Crystals of space group P-3m1: mean nearest-neighbour distance, maximum zone-centre phonon frequency without LO shift and formation energy

The mean nearest-neighbour distance, maximum zone-centre phonon frequency without LO shift and formation energy of 13 crystals of space group P-3m1 were computed with PET-OMat-S in UPET. The table collects the results.

```
crystal    mean nearest-neighbour distance (Å)  max. phonon at Γ, no LO shift (cm⁻¹)  formation energy (eV/atom)
Hg3Bi2                                  3.1215                                 81.46                       0.129
Ba2MgS3                                 2.9819                                280.08                      −1.745
In2Au9Sn                                2.9757                                118.64                      −0.080
CaCu2Sb2                                2.7082                                195.19                      −0.287
NbV2                                    2.7044                                286.73                       0.320
Co3Pt2                                  2.5306                                277.73                       0.054
Fe3Co2Ni                                2.4504                                252.98                      −0.005
MnCo6                                   2.4480                                273.72                       0.024
VMnP2                                   2.3331                                383.06                      −0.670
Nb2CN                                   2.2292                                689.54                      −0.768
CaMg2N2                                 2.2280                                473.90                      −0.843
Cr4Sn2CN                                2.2139                                610.49                      −0.080
SrCaMg2H8                               1.9142                               1505.78                      −0.222
```

Of all entries, Hg3Bi2 has the largest mean nearest-neighbour distance (3.1215 Å). SrCaMg2H8 has the smallest (1.9142 Å). The maximum zone-centre phonon frequency without LO shift tends to fall as the mean nearest-neighbour distance rises. An exception is Ba2MgS3. Its mean nearest-neighbour distance is larger than that of Fe3Co2Ni (2.9819 Å against 2.4504 Å), but its maximum zone-centre phonon frequency without LO shift is higher: 280.08 cm⁻¹ against 252.98 cm⁻¹.